Here are 11 point defects in crystals that contain arsenic together with their change in volume per atom and distance to the site's neighbours. These values are calculated, not measured: the method is PBEsol, and the program is the unnamed code.

| crystal | crystal structure | defect | change in volume (%) | mean distance to neighbours (Å) |
|---|---|---|---|---|
| AlGaInAsP2 | Cm | O-doped, cell of 36 atoms | -1.51 | 2.324 |
| Ga5InAs6 | Pm | 16.7% Sn | 3.56 | 2.685 |
| ZrPd7As2 | I4/mmm | Ta-doped, cell of 50 atoms | -0.26 | 2.772 |
| Al3SbAsP | Cm | Ge-doped, cell of 36 atoms | -1.26 | 2.481 |
| KHgAs | P6_3/mmc | 12.5% Sn | 2.88 | 2.707 |
| Ga2CuAsSe2 | I-4m2 | Ge-doped, cell of 54 atoms | -0.10 | 2.380 |
| ZnIn2SnAs4 | I-42m | Ga-doped, cell of 32 atoms | 0.94 | 2.483 |
| Ga7InAs8 | Cm | Si-doped, cell of 32 atoms | -0.31 | 2.417 |
| ScIrAs | P-62m | 16.7% S | -0.35 | 2.587 |
| Ga3Sb2As | I-4m2 | 20% Se | 1.24 | 2.616 |
| Al3Ga2As5 | R3m | Sn-doped, cell of 30 atoms | 2.37 | 2.647 |

The distance to the site's neighbours ranges from 2.324 Å for O-doped AlGaInAsP2 up to 2.772 Å for Ta-doped ZrPd7As2. As a rule, change in volume per atom and distance to the site's neighbours move together in this table. A larger change in volume per atom tends to come with a larger distance to the site's neighbours, though not in every case. A departure from this is found for Ge-doped Ga2CuAsSe2 and ScIrAs with 16.7% S. Although the change in volume per atom of Ge-doped Ga2CuAsSe2 is larger (-0.10 % versus -0.35 %), its distance to the site's neighbours is smaller (2.380 Å versus 2.587 Å).